## Calculated values of band gaps for crystals of space group Pmm2 that contain phosphorus

For 9 crystals of space group Pmm2 that contain phosphorus, the band gaps were calculated with PBE using Elk 10.4.9, and the results are given in the table. The calculations were carried out on structures that had already been relaxed with PBEsol. It should be kept in mind that the mean atomic mass follows from the formula and is not a calculated result.

| crystal | band gap (eV) | mean atomic mass (u) |
|---|---|---|
| InSbAsP | 0.00 | 85.62 |
| Zn3BiP | 0.00 | 87.22 |
| TaNb3P4 | 0.00 | 72.95 |
| GaIn3Sb3P | 0.00 | 101.30 |
| AlGaSbP | 0.30 | 62.36 |
| GaInAsP | 0.34 | 72.61 |
| Al2In2SbAsP2 | 0.44 | 67.78 |
| SrCaPI | 0.76 | 71.39 |
| AlInAsP | 1.11 | 61.92 |

In most cases, the band gap is smaller where the mean atomic mass is higher. Counter to the trend, SrCaPI shows a band gap of 0.76 eV, which is larger than the 0.30 eV found for AlGaSbP, even though SrCaPI has the higher mean atomic mass (71.39 u against 62.36 u). Nearly matching mean atomic masses (62.36 u and 61.92 u) are found for AlGaSbP and AlInAsP, yet their band gaps of 0.30 eV and 1.11 eV are clearly distinct.